### Calculated band gap, ionisation energy and electron affinity of films with (100) faces

In the table, 14 films with (100) faces appear with their band gap, ionisation energy and electron affinity. Each value was calculated with PBE+D3 in GPAW 26.7.0. The calculations started from structures that had been relaxed with PBEsol.

| crystal | crystal structure | film | band gap (eV) | ionisation energy (eV) | electron affinity (eV) |
|---|---|---|---|---|---|
| Al3Cu2AgO6(100) | C2/m | 12.9 Å | 0.45 | 5.463 | 5.014 |
| SnSiO4(100) | Pmn2_1 | 8.9 Å | 0.58 | 6.376 | 5.793 |
| Sn3PbO8(100) | Cmmm | 6.8 Å | 0.99 | 7.516 | 6.529 |
| Si5C(100) | I-4m2 | 3.6 Å, H-capped | 1.00 | 4.274 | 3.277 |
| Ga3As2P(100) | Imm2 | 7.9 Å | 1.10 | 4.999 | 3.902 |
| AgIO4(100) | I-42m | 5.2 Å | 1.14 | 6.676 | 5.533 |
| AlGa2As2P(100) | I-4m2 | 4.0 Å | 1.69 | 5.411 | 3.717 |
| BaPbH2Cl2(100) | – | 9 Å, Pb at the surface | 2.21 | 4.979 | 2.765 |
| Ga2O3(100) | C2/m | 17.9 Å | 2.28 | 7.019 | 4.735 |
| GaAlN2(100) | Pmn2_1 | 9.4 Å | 2.49 | 5.872 | 3.379 |
| BaHCl(100) | – | 9 Å, Ba at the surface | 3.60 | 4.865 | 1.263 |
| BaCaH2Cl2(100) | – | 9 Å, Ca at the surface | 3.88 | 5.994 | 2.114 |
| BaSrH2Cl2(100) | – | 9 Å, Sr at the surface | 3.98 | 5.625 | 1.646 |
| Mg3H2Cl4(100) | I4/mmm | 7.3 Å | 4.45 | 7.586 | 3.135 |

Of all entries, Mg3H2Cl4(100) had the largest band gap (4.45 eV) and Al3Cu2AgO6(100) the smallest band gap (0.45 eV). The table showed a tendency for the band gap to be smaller in crystals whose electron affinity was larger.

Comparing Ga2O3(100) with Si5C(100) gave a counterexample. The electron affinity of Ga2O3(100), 4.735 eV, was larger than that of Si5C(100), 3.277 eV, whereas its band gap, 2.28 eV, was larger than the 1.00 eV found for Si5C(100). Averaged over the 5 crystals that contain chlorine, the band gap was 3.62 eV. The remaining crystals averaged 1.30 eV.